**Summary of linear thermal expansion coefficient at 300 K, Poisson's ratio, Grüneisen parameter and density across crystals of space group R-3m that contain boron**

Entries: 12 crystals of space group R-3m that contain boron. Columns: linear thermal expansion coefficient at 300 K, Poisson's ratio, Grüneisen parameter and density, as calculated with PBEsol in Quantum ESPRESSO 7.5.

| crystal | linear thermal expansion at 300 K (×10⁻⁶/K) | Poisson's ratio | Grüneisen parameter at 300 K | density (g/cm³) |
|---|---|---|---|---|
| Ti2VB6 | 5 | 0.14 | 1.334 | 4.8 |
| Hf2TiB6 | 5 | 0.13 | 1.335 | 9.3 |
| TaMo2B6 | 6 | 0.26 | 1.832 | 9.2 |
| ZrTi2B6 | 5 | 0.13 | 1.305 | 5.2 |
| Zr2AlB6 | 6 | 0.17 | 1.516 | 5.2 |
| TaAl2B6 | 8 | 0.24 | 1.762 | 6.4 |
| TaV2B6 | 6 | 0.19 | 1.609 | 7.8 |
| Ta2AlB6 | 7 | 0.23 | 1.780 | 9.5 |
| Ti2TaB6 | 5 | 0.15 | 1.382 | 7.3 |
| YHf2B6 | 5 | 0.13 | 1.339 | 9.1 |
| TiMo2B6 | 6 | 0.23 | 1.573 | 6.6 |
| Zr2NbB6 | 5 | 0.16 | 1.427 | 6.5 |

The Grüneisen parameter and the Poisson's ratio tend to rise together, with some exceptions. The comparison between YHf2B6 and Ti2VB6 breaks the pattern. The Grüneisen parameter is 1.339 for YHf2B6 and 1.334 for Ti2VB6, but the Poisson's ratio of YHf2B6, 0.13, is lower than the 0.14 found for Ti2VB6. Mean Poisson's ratio: 0.21 for the 5 crystals that contain tantalum, 0.16 for the rest.